For 9 crystals that contain copper we list here the Debye temperature and elastic constant C44, which were obtained from calculations with EAM, carried out in LAMMPS.

```
crystal	structure	elastic Debye temperature (K)	C44 (GPa)
Co2CuAg	R3m	304	35.12
CoNi3Cu8Ag4	P3m1	258	27.10
CoCuAg	P3m1	286	33.84
Cu6Au	R-3m	222	27.05
CoCu	P4/nmm	375	85.75
Ti2CuAg	P3m1	295	32.57
Fe2Co5Cu3	P3m1	365	46.16
CoNiCu	I4mm	419	104.27
Co3NiCu8Ag4	P3m1	267	28.25
```

The elastic constants C44 range from 27.05 GPa for Cu6Au up to 104.27 GPa for CoNiCu. A tendency can be seen between the two properties, in that a higher Debye temperature usually comes with a higher elastic constant C44. The tendency does not hold everywhere. Compared with CoCuAg, Ti2CuAg has the higher Debye temperature (295 K against 286 K) but an elastic constant C44 that is lower, 32.57 GPa against 33.84 GPa. Averaged over the 5 crystals that contain silver, the elastic constant C44 comes to 31.38 GPa, compared with 65.81 GPa for the remainder.